Calculated volume per atom and band gap of crystals that contain oxygen

For 17 crystals that contain oxygen, the volume per atom and band gap were calculated with PBEsol using SIESTA, and the results are collected in the following table.

| crystal | structure | volume per atom (Å³) | band gap (eV) |
|---|---|---|---|
| Li4H3BrO3 | P2_1/m | 11.8 | 4.54 |
| Ca2Zn3O5 | Immm | 11.8 | 0.64 |
| BaZr2SnO6 | Pmm2 | 14.6 | 2.87 |
| TiSiO4 | P2/c | 10.0 | 2.47 |
| CsTaO3 | cubic perovskite | 13.7 | 1.75 |
| GaCd2AgO4 | Aem2 | 14.9 | 0.00 |
| ZnCdSiO4 | Pmc2_1 | 10.0 | 1.62 |
| Na2HfCoO4 | C2/m | 11.3 | 0.00 |
| Sr2TiNbO6 | P4/mmm | 12.4 | 0.00 |
| CaLi4Ta4PbO14 | Cmmm | 11.8 | 2.06 |
| Nb4TlO5F | P4/mmm | 13.2 | 0.00 |
| K3TaNb2O9 | Cm | 12.7 | 1.80 |
| Mg3ZnO4 | Pm-3m | 9.6 | 2.28 |
| NiBiO3 | cubic perovskite | 10.8 | 0.00 |
| LuYO3 | P2_1/m | 12.9 | 4.13 |
| AlGaIn2O6 | Cm | 12.3 | 1.83 |
| Sc3AlO | Pm-3m | 16.5 | 0.00 |

As far as this table shows, the volume per atom cannot be told from the band gap. At one end of the range lies Sc3AlO, with a volume per atom of 16.5 Å³. At the other lies Mg3ZnO4, with 9.6 Å³.

Compared with measurement, band gaps from PBEsol are usually too small.